What follows is a table of 7 arsenic-doped crystals. The distance to the site's neighbours, substitution energy and change in volume per atom given for each were calculated in MACE 0.3.16 with MACE-MPA-0.

```
crystal,crystal structure,defect,mean distance to neighbours (Å),substitution energy (eV),change in volume (%)
Al6Ge5,R-3c,"As-doped, cell of 66 atoms",2.6667,-0.54,-0.1
Ti2Si3Ge,P2,"As-doped, cell of 36 atoms",2.7174,-0.14,-0.1
ZrHf2TiSi4,Pm,"As-doped, cell of 32 atoms",2.7065,0.25,0.4
LaFe4P12,Im-3,"As-doped, cell of 34 atoms",2.3627,0.59,0.8
Sc2S3,Fddd,"As-doped, cell of 40 atoms",2.6646,2.35,0.8
HfTi3N2,Amm2,"As-doped, cell of 24 atoms",2.3943,3.86,5.7
In2PO5,P-1,"As-doped, cell of 32 atoms",2.2687,5.80,5.5
```

The distance to the site's neighbours spans a range from 2.2687 Å for As-doped In2PO5 up to 2.7174 Å for As-doped Ti2Si3Ge. A larger change in volume per atom mostly goes together with a smaller distance to the site's neighbours in this table, although some crystals depart from this. As-doped ZrHf2TiSi4 is an exception: its change in volume per atom is larger than that of As-doped Al6Ge5 (0.4 % against −0.1 %), yet its distance to the site's neighbours is larger, 2.7065 Å against 2.6667 Å.